### Calculated volume per atom, Fermi velocity and density of states near the Fermi level of crystals of space group I4/mmm that contain indium

VASP 6.6.1 calculations with r2SCAN supplied the volume per atom, Fermi velocity and density of states near the Fermi level of the 10 crystals of space group I4/mmm that contain indium tabulated below. Unlike the other columns, the mean atomic mass requires no calculation beyond the formula.

```
crystal,volume per atom (Å³),mean atomic mass (u),mean Fermi velocity (×10⁵ m/s),DOS within 0.2 eV of the Fermi level (states/eV per atom)
Li3In,18.54,33.91,7.359,0.36
V2In,15.92,72.23,3.799,0.64
Cr2In,14.33,72.94,3.379,0.78
Zn3In,17.19,77.74,15.968,0.28
InCu2,14.78,80.64,12.540,0.21
NaIn2,26.02,84.21,9.442,0.31
MgIn2,23.83,84.65,11.652,0.42
In2Pd,19.81,112.02,11.872,0.23
In3Sn,26.66,115.79,12.397,0.42
InAu2,19.41,169.59,12.008,0.31
```

In most cases, a crystal whose Fermi velocity is higher has a lower density of states near the Fermi level. Compared with NaIn2, In3Sn has a higher Fermi velocity, 12.397 ×10⁵ m/s against 9.442 ×10⁵ m/s. Even so, its density of states near the Fermi level of 0.42 states/eV per atom is higher than that of NaIn2, 0.31 states/eV per atom. Between InCu2, at 0.21 states/eV per atom, and Cr2In, at 0.78 states/eV per atom, lie all other densities of states near the Fermi level of the table.